This page collects 12 films that contain aluminium together with their work function and mean nearest-neighbour distance, which we calculated with PBEsol using VASP.

\begin{tabular}{lrrrr}
\hline
crystal & crystal structure & film & work function (eV) & mean nearest-neighbour distance (Å) \\
\hline
AlAu6(111) & – & 13 Å, Al at the surface & 4.7 & 2.673 \\
Al3Cu2Ag(100) & C2 & 6.8 Å & 4.5 & 2.605 \\
AlAs(11-20) & NiAs type & 7.5 Å & 5.4 & 2.583 \\
Al3Rh(110) & P4/mmm & 6.0 Å & 4.6 & 2.592 \\
Al2CoNi(110) & – & 8 Å, Al at the surface & 4.9 & 2.417 \\
MgAl(10-10) & R-3m & 10.5 Å & 3.7 & 2.838 \\
TaAl2Cu2(0001) & – & 10 Å, Ta at the surface & 3.8 & 2.478 \\
Mg2Be5Al3B5(110) & – & 9 Å, Mg at the surface & 3.9 & 2.092 \\
AlInCu3(001) & – & 10 Å, In at the surface & 4.1 & 2.483 \\
Al5Sb2P3(110) & – & 10 Å, Sb at the surface & 4.4 & 2.389 \\
AlCuAg2(11-20) & P3m1 & 7.1 Å & 4.4 & 2.546 \\
Cr2AlAs(100) & P2\_1 & 4.7 Å & 4.4 & 2.267 \\
\hline
\end{tabular}

Knowing the work function of a crystal here does not tell you much about its mean nearest-neighbour distance, since the two are not related in any obvious way. The work function ranges from 3.7 eV for MgAl(10-10) up to 5.4 eV for AlAs(11-20).